### Crystals of space group P-4m2 that contain germanium: bulk modulus, elastic constant C33 and elastic constant C44

Listed below are 10 crystals of space group P-4m2 that contain germanium with their bulk modulus, elastic constant C33 and elastic constant C44, all calculated in UPET with PET-OMat-S.

```
crystal        bulk modulus (GPa)  C33 (GPa)  C44 (GPa)
GeC3                          248      609.2        228
Hf4TiSi2GeO16                 208      428.5         73
Hf4Ti2SiGeO16                 203      404.8         52
Ga2FeMoGe2                    112      253.4         59
Hf2NiPtGe2                    143      228.8         78
Hf2SiGeS2                     128      220.5         78
ZrHfSiGeS2                    124      218.4         78
Si14GeC                        91      154.1         74
Si7Ge                          84      142.1         70
Hf2SiGeSe2                     99      127.5         74
```

The elastic constant C33 and the bulk modulus mostly rise together across the table. Compared with Hf2SiGeS2, Ga2FeMoGe2 has the higher elastic constant C33 (253.4 GPa against 220.5 GPa) and still the lower bulk modulus (112 GPa against 128 GPa). The highest bulk modulus is found for GeC3 and the lowest for Si7Ge, with 248 GPa and 84 GPa.